# Table of surface energy and mean nearest-neighbour distance for films that contain molybdenum

The table below lists the surface energy and mean nearest-neighbour distance of 8 films that contain molybdenum, as calculated with SevenNet-0 in SevenNet.

```
crystal        crystal structure    film  surface energy (J/m²)  mean nearest-neighbour distance (Å)
CrMoC2(10-10)              P-3m1   4.9 Å                    1.6                               1.9968
MoB(110)                I4_1/amd   4.4 Å                    2.3                               2.0353
TiMoN2(10-10)              P-3m1   9.8 Å                    1.1                               2.0880
NbMoCN(11-20)               P3m1   4.4 Å                    1.9                               2.1093
TiNiWMo(110)               F-43m   6.6 Å                    2.3                               2.5349
WMo6(11-20)                  R-3  17.6 Å                    2.7                               2.6268
Nb2Mo3(100)                 C2/m  19.4 Å                    2.9                               2.6802
Ta3WMo2(101)              P4/mmm   9.1 Å                    3.1                               2.7141
```

The surface energies roughly follow the mean nearest-neighbour distances, with the higher surface energies found mostly among the crystals of larger mean nearest-neighbour distance. A counterexample is NbMoCN(11-20), whose mean nearest-neighbour distance (2.1093 Å) is larger than that of MoB(110) (2.0353 Å) but whose surface energy (1.9 J/m²) is lower than the value for MoB(110) (2.3 J/m²). Of the crystals listed, Ta3WMo2(101) has the largest mean nearest-neighbour distance, 2.7141 Å, and CrMoC2(10-10) has the smallest mean nearest-neighbour distance, 1.9968 Å.